For 8 crystals of space group P6_3/mmc that contain germanium, the Young's modulus and longitudinal speed of sound were calculated with MACE-MPA-0, using MACE. The results are given in the table below.

```
crystal  Young's modulus (GPa)  longitudinal speed of sound (km/s)
LiAgGe                   52.65                               3.756
LiAuGe                   63.22                               3.404
Cr2AlGe                  77.42                               4.459
Ti2InGe                  77.45                               4.683
LaMoGe3                 133.63                               4.920
VCoGe                   150.77                               5.634
Ru3Ge                   165.04                               5.630
W2GeC                   219.57                               4.824
```

In most cases, a higher longitudinal speed of sound goes together with a higher Young's modulus. One exception: VCoGe has a higher longitudinal speed of sound than W2GeC (5.634 km/s against 4.824 km/s), while the Young's modulus of VCoGe is lower (150.77 GPa against 219.57 GPa).